The table below gives maximum atomic spin moment and outward shift of the neighbours for 9 phosphorus vacancies in crystals that contain phosphorus. All values were obtained from r2SCAN calculations carried out in VASP.

| crystal | crystal structure | defect | max. spin moment of an atom (μB) | mean outward shift of neighbours (Å) |
|---|---|---|---|---|
| Al3As2P | I-4m2 | P vacancy, cell of 29 atoms | 0.05 | -0.156 |
| Al4GaAsP4 | Cm | P vacancy (site 1 of 4), cell of 29 atoms | 0.06 | -0.174 |
| AlInAsP | Pm | P vacancy (site 1 of 3), cell of 23 atoms | 0.07 | -0.060 |
| Al4As3P | Pmm2 | P vacancy, cell of 31 atoms | 0.10 | -0.176 |
| MoPO5 | P4/n | P vacancy, cell of 27 atoms | 0.14 | 0.195 |
| Al3GaP4 | Cm | P vacancy (site 2 of 4), cell of 31 atoms | 0.15 | -0.189 |
| Al3Ga2P5 | Cm | P vacancy (site 4 of 5), cell of 29 atoms | 0.22 | -0.173 |
| MgSiP2O8 | Amm2 | P vacancy (site 1 of 2), cell of 23 atoms | 0.80 | -0.051 |
| YPO4 | I4_1/amd | P vacancy, cell of 35 atoms | 1.15 | -0.160 |

- The largest outward shift of the neighbours in the table belongs to the P vacancy in MoPO5 (0.195 Å), and the smallest to the P vacancy in Al3GaP4 (-0.189 Å).
- Within this table, the maximum atomic spin moment and the outward shift of the neighbours show no clear relation.
- Averaged over the 3 crystals that contain oxygen, the outward shift of the neighbours is -0.005 Å. For the remaining crystals, the average is -0.155 Å.